# Mean nearest-neighbour distances for a set of crystals of space group I4mm

Calculations with r2SCAN in VASP 6.6.1 gave the mean nearest-neighbour distances of the 12 crystals of space group I4mm in this table. Unlike the other columns, the mean atomic mass comes from the formula, not from the calculations.

```
crystal	mean nearest-neighbour distance (Å)	mean atomic mass (u)
AlGaInN3	2.00	42.26
TaVO5	1.80	44.56
RbLaTiO4	2.19	48.03
GeSn4Te3S2	2.80	99.44
KNa2CuO2	2.11	30.10
PdPt3SiGe3	2.49	117.20
BaCaTiO4	2.13	41.32
Sc4In2BN7	2.00	37.02
Cs2SnBr5Cl	2.86	91.06
Ti7C3N4	2.12	30.51
MnAlRe	2.50	89.38
Al3IrW	2.62	91.40
```

Of these, Cs2SnBr5Cl has the largest mean nearest-neighbour distance (2.86 Å) and TaVO5 the smallest mean nearest-neighbour distance (1.80 Å). Where the mean atomic mass is higher, the mean nearest-neighbour distance tends to be larger as well. Compare TaVO5 and Ti7C3N4: TaVO5 has the higher mean atomic mass (44.56 u, 30.51 u), but the smaller mean nearest-neighbour distance (1.80 Å, 2.12 Å).